This table contains calculated maximum zone-centre phonon frequency without LO shift and Debye temperature for 12 crystals that contain silicon. Method: SevenNet-0+D3(BJ). Program: SevenNet.

```
crystal                max. phonon at Γ, no LO shift (cm⁻¹)  elastic Debye temperature (K)
Si6SnC7 (R3m)                                           864                          764.3
Mg4Si3GeN8 (P1)                                         919                          754.4
MgZnSi2O6 (R3)                                          790                          730.7
Ti2SiSnO8 (Cmm2)                                        809                          703.8
Zn4Si3GeN8 (P1)                                         891                          659.8
Zr2HfSiO8 (C2/m)                                        785                          556.4
TiSiN2O (Cc)                                            914                          511.1
TiSiO4 (R-3m)                                          1115                          476.4
Mg4Hf2SiSnN8 (P1)                                       791                          448.6
TiNiSi (half-Heusler)                                   323                          396.1
Cd4SiSnO8 (F-43m)                                       749                          338.7
TiSiO4 (F222)                                          1099                          324.9
```

Sorting the entries by maximum zone-centre phonon frequency without LO shift does not bring the Debye temperature into any clear order. Of all entries, TiSiO4 (R-3m) has the highest maximum zone-centre phonon frequency without LO shift, 1115 cm⁻¹, and TiNiSi the lowest maximum zone-centre phonon frequency without LO shift, 323 cm⁻¹.

Whether each of these crystals can be synthesized is not established by these calculations, and some are known only as hypothetical structures.